# Calculated minimum optical phonon frequency, elastic constant C11, maximum zone-centre phonon frequency without LO shift and bulk modulus of crystals of three elements

The 13 crystals of three elements below are listed with their minimum optical phonon frequency, elastic constant C11, maximum zone-centre phonon frequency without LO shift and bulk modulus, computed by PET-MAD-S 1.6 in UPET.

| crystal | min. optical phonon at Γ (cm⁻¹) | C11 (GPa) | max. phonon at Γ, no LO shift (cm⁻¹) | bulk modulus (GPa) |
|---|---|---|---|---|
| CaLa2Se4 (I-42d) | 68 | 111.08 | 187.2 | 55 |
| InAuS2 (P3m1) | 25 | 92.73 | 308.1 | 48 |
| GaInO3 (P6_3/mmc) | 88 | 294.97 | 672.6 | 192 |
| Zn4SO7 (F-43m) | -46 | 162.56 | 706.1 | 142 |
| TaNbSi2 (P4/mmm) | -101 | 232.64 | 386.0 | 152 |
| Si4Ge5Sn3 (P3m1) | 34 | 110.92 | 435.6 | 62 |
| Sc6InN7 (R-3m) | 87 | 414.36 | 674.5 | 198 |
| AlCuPt2 (I-4m2) | 104 | 230.62 | 239.3 | 189 |
| Ta5NbC6 (P-3m1) | 68 | 424.15 | 624.1 | 249 |
| Cd2SnTe3 (I4/mmm) | 25 | 75.53 | 119.2 | 46 |
| Hf3Ge3N8 (R3) | 65 | 194.01 | 835.7 | 157 |
| LiNbO3 (R3c) | 159 | 193.72 | 860.5 | 108 |
| TaNbRu2 (P4/mmm) | 90 | 317.99 | 192.7 | 194 |

Extremes of bulk modulus: maximum 249 GPa (Ta5NbC6), minimum 46 GPa (Cd2SnTe3). Crystals with a higher bulk modulus tend to have a higher elastic constant C11. The trend does not hold for Zn4SO7 relative to LiNbO3: bulk modulus 142 GPa against 108 GPa, elastic constant C11 162.56 GPa against 193.72 GPa. The crystal with the higher bulk modulus thus has the lower elastic constant C11. Negative entries in the phonon frequency table are to be read as imaginary frequencies, and a structure that shows one is not stable in the given form.